# Single layers: mean nearest-neighbour distance and net spin moment per atom

For 10 single layers, mean nearest-neighbour distance and net spin moment per atom were calculated with PBEsol, using GPAW 26.7.0. The results are collected below.

```
crystal	mean nearest-neighbour distance (Å)	net moment per atom (μB)
Zr2TiMoSe8	2.574	0.066
NbVAs2Br2	2.518	0.166
V2Te3S	2.495	0.252
HfVSe2S2	2.446	0.182
NbCrSe3S	2.421	0.391
Cr2Br3Cl3	2.384	0.750
FeNi2Cl6	2.370	0.889
MnSeS	2.340	0.869
NiSe	2.310	0.416
VCr2CoCl12	2.284	0.500
```

In general, the net spin moment per atom decreases as the mean nearest-neighbour distance increases, though not in every case. Compare FeNi2Cl6 and VCr2CoCl12. With 2.370 Å, the mean nearest-neighbour distance of FeNi2Cl6 is larger than the 2.284 Å of VCr2CoCl12, yet its net spin moment per atom, 0.889 μB, is larger than 0.500 μB. A further case is Cr2Br3Cl3 against NiSe. Although Cr2Br3Cl3 has the larger mean nearest-neighbour distance (2.384 Å versus 2.310 Å), its net spin moment per atom is larger, at 0.750 μB compared with 0.416 μB for NiSe.